# Crystals of space group P-43m that contain nitrogen: densities

We calculated the densities for 10 crystals of space group P-43m that contain nitrogen using PBE in the unnamed code, and the results are gathered in the table. Keep in mind that the mean atomic mass is simply worked out from the formula and is not an output of the calculations.

```
crystal	mean atomic mass (u)	density (g/cm³)
Si3N4	20.0	3.305
Si4BN3	20.6	3.300
Ga4AsN3	49.5	5.726
Zr3AlN4	44.6	5.209
CaGe4N	57.4	3.804
YAl3N4	28.2	3.775
CrAl3N4	23.6	3.594
ScAl3N4	22.7	3.241
Si4N3	22.1	3.547
Ga4Bi3N	115.0	7.116
```

The density spans a range from 3.241 g/cm³ for ScAl3N4 up to 7.116 g/cm³ for Ga4Bi3N, which mark the lowest and highest values in the set. Crystals with a higher mean atomic mass tend to have a higher density as well, though the trend has exceptions.

A case that breaks the pattern is ScAl3N4. Its mean atomic mass of 22.7 u is higher than the 20.0 u of Si3N4, and yet its density, at 3.241 g/cm³, is lower than the 3.305 g/cm³ of Si3N4. Averaged over the 3 crystals that contain silicon, the density is 3.384 g/cm³, compared with 4.638 g/cm³ for the rest.